## Table of band gap, density and shortest interatomic distance for crystals with the zinc-blende structure

r2SCAN calculations in the unnamed plane-wave code supply the band gap, density and shortest interatomic distance for the 21 crystals with the zinc-blende structure of this table. The mean atomic mass is derived from the formula alone.

```
crystal  band gap (eV)  density (g/cm³)  mean atomic mass (u)  shortest distance (Å)
BN                 5.0              3.5                  12.4                   1.56
LiF                8.7              2.2                  13.0                   1.86
AlN                3.9              3.3                  20.5                   1.89
CaO                3.8              2.6                  28.0                   2.26
GaN                2.2              6.1                  41.9                   1.95
ZnS                2.7              4.1                  48.7                   2.33
CaSe               3.7              2.8                  59.5                   2.84
BeTe               2.4              5.0                  68.3                   2.45
CdS                1.5              4.7                  72.2                   2.54
InP                1.0              4.7                  72.9                   2.56
NaI                4.4              2.8                  74.9                   3.07
CuI                1.7              5.8                  95.2                   2.61
CdSe               1.0              5.5                  95.7                   2.66
GaSb               0.4              5.5                  95.7                   2.66
ZnTe               1.8              5.6                  96.5                   2.65
BiB                0.4              8.8                 109.9                   2.38
HgS                0.0              7.4                 116.3                   2.57
CdTe               1.2              5.7                 120.0                   2.84
HgSe               0.0              7.8                 139.8                   2.68
InBi               0.0              7.0                 161.9                   2.93
HgTe               0.0              7.7                 164.1                   2.85
```

The highest density is found for BiB and the lowest for LiF, with 8.8 g/cm³ and 2.2 g/cm³. The band gap mostly falls as the density rises across the table. GaN runs against this: its density is higher than that of InP (6.1 g/cm³ against 4.7 g/cm³), yet its band gap is larger (2.2 eV against 1.0 eV). A further exception: CuI has a higher density than CdSe (5.8 g/cm³ against 5.5 g/cm³), while the band gap of CuI (1.7 eV) is larger than that of CdSe (1.0 eV). The series ZnS 4.1 g/cm³, CdS 4.7 g/cm³, HgS 7.4 g/cm³ changes a single element down its group, and the density increases throughout.